Crystals that contain bismuth: calculated mean nearest-neighbour distance, bulk modulus and minimum optical phonon frequency

For 8 crystals that contain bismuth, the mean nearest-neighbour distance, bulk modulus and minimum optical phonon frequency were calculated in UPET at the PET-MAD-S 1.6 level and are listed below.

| crystal | structure | mean nearest-neighbour distance (Å) | bulk modulus (GPa) | min. optical phonon at Γ (cm⁻¹) |
|---|---|---|---|---|
| Mg4GaBi | R-3m | 2.77 | 43 | 63.15 |
| BaHfBiP | R3m | 2.90 | 56 | 80.07 |
| Cs2CuBiI6 | P4/mmm | 3.14 | 20 | -85.57 |
| Ca4InBi | P4mm | 3.24 | 29 | 59.94 |
| CdSnBiSb | R3m | 2.83 | 36 | 29.44 |
| GaInBi2 | R-3m | 3.01 | 45 | 38.29 |
| ZnSnBi2 | R3m | 2.79 | 37 | 29.79 |
| VCdBiO6 | P-1 | 1.89 | 87 | 67.16 |

At the top of the bulk modulus range sits VCdBiO6 with 87 GPa. At the bottom is Cs2CuBiI6 with 20 GPa. Minimum optical phonon frequency and bulk modulus tend to rise together here, with some exceptions. One exception: Ca4InBi has the higher minimum optical phonon frequency (59.94 cm⁻¹ against 29.79 cm⁻¹ for ZnSnBi2), yet its bulk modulus (29 GPa) is lower than that of ZnSnBi2 (37 GPa). In the table below, a negative phonon frequency stands for an imaginary one, and its presence indicates that the structure is unstable as given. Calculations of this kind do not show whether all of these crystals can be made, and some exist only on paper.